**Effective electron mass and band gap for a set of crystals of four elements**

This entry collects calculated values of the effective electron mass and band gap for 19 crystals of four elements. All calculations were carried out in SIESTA 5.4.2 at the vdW-DF-cx level.

| crystal | electron mass (mₑ) | band gap (eV) |
|---|---|---|
| Sc2GeSnO7 (Cm) | 0.502 | 3.1 |
| Mg4ZnCdAs4 (Pm) | 0.048 | 0.5 |
| Sc2Al3InN6 (Cm) | 0.546 | 1.6 |
| MgZn4Se2S3 (R3m) | 0.152 | 1.8 |
| Al2GaInO6 (R3) | 0.277 | 2.9 |
| BaSrHf2O6 (P4/mmm) | 0.459 | 3.6 |
| Al2GaInN4 (P-42m) | 0.205 | 2.0 |
| MgZn2CdO4 (Amm2) | 0.178 | 0.8 |
| ZnCd3Te2Se2 (Amm2) | 0.064 | 0.5 |
| ZrHfPb2O6 (I4mm) | 0.308 | 2.2 |
| Zn4TeSe2S (Pmm2) | 0.108 | 1.2 |
| Cd3TeSeS (Cm) | 0.069 | 0.5 |
| Cs4ZnHgCl8 (Pm) | 0.815 | 3.1 |
| Mg3Zn2CdSe6 (P3m1) | 0.140 | 1.5 |
| Na10In2Se7S (Pm) | 0.235 | 1.5 |
| GaBAsN (P-6m2) | 0.187 | 0.8 |
| SrCaHf2O6 (P4/mmm) | 0.477 | 3.7 |
| Mg2Cd3Hg3S8 (P222) | 0.122 | 1.0 |
| MgCdGe2P4 (I-4) | 0.111 | 1.2 |

Of all entries, the effective electron mass is largest for Cs4ZnHgCl8 and smallest for Mg4ZnCdAs4, the values being 0.815 mₑ and 0.048 mₑ respectively. In general, a larger band gap goes together with a larger effective electron mass in this set, although the relation is not strict. Al2GaInO6 and Sc2Al3InN6 illustrate that the relation is not strict: Al2GaInO6 has the larger band gap of the two (2.9 eV against 1.6 eV), yet the smaller effective electron mass (0.277 mₑ against 0.546 mₑ). A mean effective electron mass of 0.105 mₑ is found for the 7 entries that contain cadmium, compared with 0.356 mₑ for the rest of the table.